For this table we took 10 crystals that contain tin and ran PET-MAD-S 1.6 calculations in UPET to get their Poisson's ratio, transverse speed of sound and longitudinal speed of sound.

```
crystal       structure  Poisson's ratio  transverse speed of sound (km/s)  longitudinal speed of sound (km/s)
Cu2AgSn            Pmmn             0.37                              1.73                                3.83
Ag2SnSeS2        Cmc2_1             0.41                              1.33                                3.36
GeSn14C           F-43m             0.31                              1.85                                3.50
AuSn               R-3m             0.42                              1.00                                2.68
Cu4PdSn           F-43m             0.36                              1.93                                4.19
SnH2           fluorite             0.40                              1.47                                3.58
Si6Ge4SnPbC4         Pm             0.27                              3.27                                5.83
Si3Ge2SnC2           Cm             0.24                              3.74                                6.42
Sn4Se7S             R3m             0.26                              2.04                                3.57
Si2Ge3Sn3            Cm             0.27                              2.45                                4.36
```

The highest Poisson's ratio in the table belonged to AuSn (0.42), and the lowest Poisson's ratio belonged to Si3Ge2SnC2 (0.24). As a tendency rather than a strict rule, the crystals with the higher transverse speeds of sound had the lower Poisson's ratios. One exception was Si6Ge4SnPbC4 against Sn4Se7S. Si6Ge4SnPbC4 had the higher transverse speed of sound (3.27 km/s against 2.04 km/s), yet its Poisson's ratio was higher, 0.27 against 0.26. Among the 3 crystals that contain silicon, the average Poisson's ratio was 0.26, against 0.36 among all the others.